Table: Young's modulus and formation energy of crystals of space group Im-3m

We look at 13 crystals of space group Im-3m. Their Young's modulus and formation energy were calculated with PET-OMat-S. The code was UPET.

```
crystal       Young's modulus (GPa)  formation energy (eV/atom)
Cs4Cd3PbBr12                  24.66                     -1.3947
ScZn3Ag4                      37.82                     -0.0367
Li3ZnAg4                      42.78                     -0.2222
Li4Mg3Bi                      43.20                     -0.1939
AgSe3                         44.87                      0.0487
SeS3                          54.35                      0.4871
LiMg3Ag4                      58.73                     -0.2496
Al12CuPt3                     70.06                     -0.3631
NiAu4                         75.92                      0.2544
Zn4Ni                         91.83                     -0.0637
Fe4Co3Pt                     120.37                     -0.0298
Al3Ni4Ge                     154.49                     -0.5141
Mn3Fe5                       219.45                      0.0662
```

The highest formation energy in the table belongs to SeS3. The lowest belongs to Cs4Cd3PbBr12. There is no clear link between Young's modulus and formation energy in these data.